Maximum atomic spin moment and substitution energy: results for point defects in crystals that contain tin

For 9 point defects in crystals that contain tin, we calculated maximum atomic spin moment and substitution energy with PBE in GPAW 26.7.0. The results are in the table.

| crystal | crystal structure | defect | max. spin moment of an atom (μB) | substitution energy (eV) |
|---|---|---|---|---|
| VCo2Sn | Heusler | Al-doped, cell of 32 atoms | 1.235 | -1.372 |
| Co3Sn2S2 | R-3m | Ge-doped, cell of 28 atoms | 0.358 | 0.388 |
| InCo3SnS2 | R-3m | Sb-doped, cell of 28 atoms | 0.109 | 0.393 |
| GeSnSe4 | I-4 | In-doped, cell of 30 atoms | 0.053 | 0.484 |
| Ge5Sn | P3m1 | Mn-doped, cell of 24 atoms | 3.288 | 1.200 |
| FePt2MoSn2 | R3m | Au-doped, cell of 24 atoms | 3.141 | 1.280 |
| LiPd2Sn | Heusler | Fe-doped, cell of 32 atoms | 2.136 | 1.602 |
| Mg2SnS4 | Pnma | Au-doped, cell of 28 atoms | 0.293 | 3.942 |
| SnSiO4 | C222_1 | P-doped, cell of 24 atoms | 0.318 | 4.421 |

The maximum atomic spin moment is largest for Mn-doped Ge5Sn, with 3.288 μB, and smallest for In-doped GeSnSe4, with 0.053 μB. Knowing the maximum atomic spin moment of a crystal here does not tell much about its substitution energy.

The defects are neutral. Their energies are for atoms exchanged with the pure elements.